### Results for crystals of space group Pm: band gap and effective hole mass

The table lists the band gap and effective hole mass of 13 crystals of space group Pm, calculated with LDA in GPAW. Structural relaxation had been carried out separately, with r2SCAN+rVV10.

| crystal | band gap (eV) | hole mass (mₑ) |
|---|---|---|
| GeSnSe2 | 0.59 | 0.33 |
| CdSn5S6 | 0.51 | 0.33 |
| Sn4Se3S | 0.59 | 0.35 |
| Ge3SnTeSe3 | 0.49 | 0.36 |
| GeSnSeS | 0.66 | 0.43 |
| Sn4TeSeS2 | 0.41 | 0.73 |
| WMo3Se3S5 | 0.79 | 0.87 |
| WMo3TeSe3S4 | 0.76 | 1.00 |
| WMo3Te3Se3S2 | 0.61 | 1.24 |
| Ge4Se3S | 0.87 | 1.48 |
| WMo3Te4Se3S | 0.78 | 1.48 |
| WMo3Te5Se3 | 0.80 | 1.64 |
| WMoO6 | 1.43 | 1.72 |

The band gap of WMoO6, 1.43 eV, is the largest in the table, and that of Sn4TeSeS2, 0.41 eV, is the smallest. The band gap and the effective hole mass tend to increase together across the table. The tendency does not hold for GeSnSe2 and Sn4TeSeS2: the band gap of GeSnSe2 is larger (0.59 eV against 0.41 eV), but its effective hole mass, 0.33 mₑ, is smaller than that of Sn4TeSeS2, 0.73 mₑ. WMo3Se3S5 and WMo3Te4Se3S have nearly the same band gap, 0.79 eV and 0.78 eV, but clearly different values of effective hole mass, 0.87 mₑ and 1.48 mₑ. The 6 crystals that contain tin have a mean band gap of 0.54 eV, the others one of 0.86 eV.